For 7 crystals of space group Immm that contain sulfur, the table gives density and lattice parameter a. The values come from HSE06 calculations run in VASP.

```
crystal  density (g/cm³)   a (Å)
MgPb2S3             6.26  3.9652
MgCd2S3             4.91  3.7999
Ba3Se2S             4.73  4.6310
MgSn2S3             4.41  3.9151
BaS2                3.66  5.3880
SrS2                3.14  5.2341
CaS2                2.45  5.0714
```

As a rule, the entries with a larger lattice parameter a are those with a lower density. The trend does not hold for BaS2 and CaS2. Although the lattice parameter a of BaS2 is larger (5.3880 Å versus 5.0714 Å), its density is higher (3.66 g/cm³ versus 2.45 g/cm³). Averaged over the 3 crystals that contain magnesium, the density is 5.19 g/cm³. The remaining crystals average 3.50 g/cm³.